# Volume per atom and density across crystals of two elements, calculated values

I ran vdW-DF3-opt1 calculations in Quantum ESPRESSO for 16 crystals of two elements and collected their volume per atom and density in the table below. The mean atomic mass in the table is not a calculated result. It follows directly from the chemical formula.

| crystal | volume per atom (Å³) | mean atomic mass (u) | density (g/cm³) |
|---|---|---|---|
| MgTe (R3m) | 33.415 | 76 | 3.77 |
| ZnTe (wurtzite) | 28.179 | 96 | 5.69 |
| PbS (CsCl type) | 23.464 | 120 | 8.47 |
| BaC2 (C2/m) | 22.629 | 54 | 3.95 |
| PtTe (NiAs type) | 21.929 | 161 | 12.22 |
| HfS2 (CdI2 type) | 21.762 | 81 | 6.17 |
| PdTe (NiAs type) | 21.368 | 117 | 9.09 |
| SiGe (wurtzite) | 21.234 | 50 | 3.94 |
| SrC2 (C2/m) | 18.693 | 37 | 3.31 |
| TiTa (P-6m2) | 17.471 | 114 | 10.87 |
| CaC2 (C2/m) | 15.616 | 21 | 2.27 |
| Al7Pt (Fm-3m) | 15.488 | 48 | 5.15 |
| InNi (CsCl type) | 14.883 | 87 | 9.68 |
| WO3 (P4/nmm) | 14.019 | 58 | 6.87 |
| CaF2 (fluorite) | 13.238 | 26 | 3.26 |
| HfO2 (P4_2/nmc) | 10.938 | 70 | 10.65 |

I see a tendency for the density to follow the mean atomic mass: where the mean atomic mass is higher, the density is mostly higher too. I find that ZnTe and HfO2 break the tendency. ZnTe has the higher mean atomic mass (96 u to 70 u), while its density, 5.69 g/cm³, is lower than that of HfO2, 10.65 g/cm³. I attribute the lower density of ZnTe to volume per atom alone. At 28.179 Å³ against 10.938 Å³ for HfO2, the extra room more than offsets the heavier atoms. MgTe and Al7Pt are a second exception: MgTe has the higher mean atomic mass (76 u against 48 u), yet its density of 3.77 g/cm³ is lower than the 5.15 g/cm³ of Al7Pt. MgTe is the less dense of the two even though its atoms are heavier. The reason is its volume per atom, which is 33.415 Å³ for MgTe and 15.488 Å³ for Al7Pt. The series CaC2 2.27 g/cm³, SrC2 3.31 g/cm³, BaC2 3.95 g/cm³ changes one element down a group of the periodic table, and each step raises the density.